The table summarizes MACE-MPA-0 results from MACE for the volume per atom and estimated Vickers hardness of 16 crystals that contain arsenic.

```
crystal       structure  volume per atom (Å³)  estimated Vickers hardness (GPa)
Ga2In2Sb3As        Amm2                31.384                               3.2
In6As5P              Cm                29.148                               3.3
Al4Sb3As          P-43m                28.103                               4.0
Ga4In4As5P3        P3m1                25.675                               4.1
Ga2In4As3P3          Cm                26.124                               4.1
AlGa5Sb3As3        P3m1                26.626                               4.2
Al2Ga6As7N         P3m1                22.090                               4.2
AlGaIn3As2P3         Pm                25.372                               4.3
Al2Ga6As7P         P3m1                23.290                               5.1
Al2GaAs3             Cm                23.474                               5.2
Ga5As4P              Cm                23.042                               5.5
Ga3As2P            P3m1                22.678                               5.8
Ga7As3P4            R3m                22.028                               6.0
B4SbAsP2             Cm                13.859                              10.2
Al6AsPN4             Cm                13.548                              10.4
B6AsP2N3           P31m                 9.334                              13.9
```

Of all entries, Ga2In2Sb3As shows the largest volume per atom, 31.384 Å³, and B6AsP2N3 the smallest, 9.334 Å³. In this set the volume per atom and the estimated Vickers hardness pull in opposite directions: where the volume per atom is larger, the estimated Vickers hardness is mostly lower. Still, there are departures from the trend, such as Al2GaAs3 and Al2Ga6As7N. Here Al2GaAs3 has the larger volume per atom, at 23.474 Å³ against 22.090 Å³, while its estimated Vickers hardness is higher, at 5.2 GPa against 4.2 GPa. Splitting the table helps here: the 3 crystals that contain nitrogen average 14.991 Å³ in volume per atom, the remaining ones 24.677 Å³.